For 10 crystals that contain aluminium, the table gives the Young's modulus, transverse speed of sound, mean nearest-neighbour distance and density. The values come from calculations with MACE-MPA-0, carried out in MACE.

```
crystal        structure  Young's modulus (GPa)  transverse speed of sound (km/s)  mean nearest-neighbour distance (Å)  density (g/cm³)
AlGa2SbN2             Cm                     53                               2.1                                2.039             4.87
AlGa3GeSb2Te          Cm                     61                               2.2                                2.554             4.93
Al3Pt         Cu3Au type                     73                               1.8                                2.753             7.77
ScAl2InCd2O8          Pm                    114                               2.8                                2.002             5.42
Al4CoPd4              Cm                    132                               2.5                                2.527             7.66
Al2Co9Ge          P4/mmm                    148                               2.6                                2.512             8.01
Al6Ni3Ag           P-3m1                    177                               3.7                                2.485             4.99
YAl4Ga3N8             Cm                    195                               4.1                                1.932             4.51
MgAl4CdO8          F-43m                    195                               4.2                                1.956             4.30
ScAlGaBN4           Aem2                    219                               4.5                                1.752             4.24
```

Where the mean nearest-neighbour distance is larger, the density is usually higher too. The tendency does not hold for AlGa3GeSb2Te and ScAl2InCd2O8. Although the mean nearest-neighbour distance is larger for AlGa3GeSb2Te, at 2.554 Å compared with 2.002 Å, its density of 4.93 g/cm³ is lower than the 5.42 g/cm³ of ScAl2InCd2O8. The density ranges from 4.24 g/cm³ for ScAlGaBN4 to 8.01 g/cm³ for Al2Co9Ge.